Computed maximum zone-centre phonon frequency without LO shift, minimum optical phonon frequency, c-axis lattice thermal conductivity at 300 K and volume per atom of crystals of space group I-4m2 that contain arsenic

This table collects calculated maximum zone-centre phonon frequency without LO shift, minimum optical phonon frequency, c-axis lattice thermal conductivity at 300 K and volume per atom for 7 crystals of space group I-4m2 that contain arsenic. The method throughout is PBEsol, and the program is the unnamed code.

```
crystal,"max. phonon at Γ, no LO shift (cm⁻¹)",min. optical phonon at Γ (cm⁻¹),c-axis lattice thermal conductivity at 300 K (W/(m K)),volume per atom (Å³)
GaIn2As2P,311.8,56.7,18.19,25.35
GaIn2As3,240.5,48.4,12.90,26.28
GaIn2SbAs2,227.7,38.5,5.95,28.27
Al3Ga2As5,384.6,59.8,21.69,22.78
Ga3In2As5,260.0,45.2,11.29,24.80
AlGa2In2As5,358.4,45.7,10.64,24.78
Al2In3As5,353.3,44.0,8.52,25.91
```

Of the crystals listed, GaIn2SbAs2 has the largest volume per atom, at 28.27 Å³, and Al3Ga2As5 has the smallest volume per atom, at 22.78 Å³. Broadly, the maximum zone-centre phonon frequency without LO shift moves against the volume per atom: a larger volume per atom mostly goes with a lower maximum zone-centre phonon frequency without LO shift. Compare Al2In3As5 with Ga3In2As5: the volume per atom of Al2In3As5 is larger (25.91 Å³ against 24.80 Å³), while its maximum zone-centre phonon frequency without LO shift is higher (353.3 cm⁻¹ against 260.0 cm⁻¹). This runs against the tendency. Averaged over the 3 crystals that contain aluminium, the volume per atom is 24.49 Å³, compared with 26.18 Å³ for the rest. Whether all of these crystals can be prepared is not something these calculations can answer. Some are known only from calculations.